## Computed density of states near the Fermi level and work function of films with (100) faces

The table lists 10 films with (100) faces with their density of states near the Fermi level and work function. We calculated these values with PBE, using VASP 6.6.1. The geometries come from an earlier relaxation with LDA.

| crystal | crystal structure | film | DOS within 0.2 eV of the Fermi level (states/eV per atom) | work function (eV) |
|---|---|---|---|---|
| NbAs2(100) | C2/m | 8.1 Å | 0.47 | 4.537 |
| Pt2SiGe(100) | Pmn2_1 | 7.2 Å | 0.39 | 4.785 |
| HfSi(100) | Pnma | 13.6 Å | 0.47 | 2.744 |
| ZrHfAs4(100) | Pmn2_1 | 5.5 Å | 0.43 | 4.487 |
| BaZrGe2(100) | Pmn2_1 | 5.8 Å | 0.50 | 2.938 |
| NbMoAs2(100) | Imm2 | 8.3 Å | 0.83 | 4.319 |
| LiZrSiP(100) | P4/nmm | 7.1 Å | 0.41 | 4.006 |
| Au(100) | I4/mmm | 5.1 Å | 0.29 | 4.792 |
| Ni2SiGe(100) | P2_1 | 9.1 Å | 0.35 | 4.580 |
| SrZrSi2(100) | – | 9 Å, Zr at the surface | 1.24 | 4.186 |

Crystals with a higher density of states near the Fermi level tend to have a smaller work function. The trend is not strict. Compare SrZrSi2(100) with HfSi(100). The density of states near the Fermi level is higher for SrZrSi2(100) (1.24 states/eV per atom against 0.47 states/eV per atom). The work function is larger for SrZrSi2(100) (4.186 eV against 2.744 eV).